This table contains formation energy and band gap of 8 crystals of space group P2. The values come from PBEsol calculations run in GPAW.

```
crystal     formation energy (eV/atom)  band gap (eV)
Hg2TeSe                          -0.16          0.387
PdPtTe2Se2                       -0.37          0.000
Zn2PBr                           -0.39          0.391
HfTiNb2Si8                       -0.63          0.000
SnCO4                            -1.23          1.778
GeCO4                            -1.26          3.836
K5NaSb2O8                        -1.61          1.908
SiCO4                            -1.82          6.486
```

Crystals with a larger band gap tend to have a lower formation energy. The tendency does not hold for Hg2TeSe compared with HfTiNb2Si8. With band gap values of 0.387 eV and 0.000 eV, their formation energies are -0.16 eV/atom and -0.63 eV/atom, so the formation energy of Hg2TeSe is higher.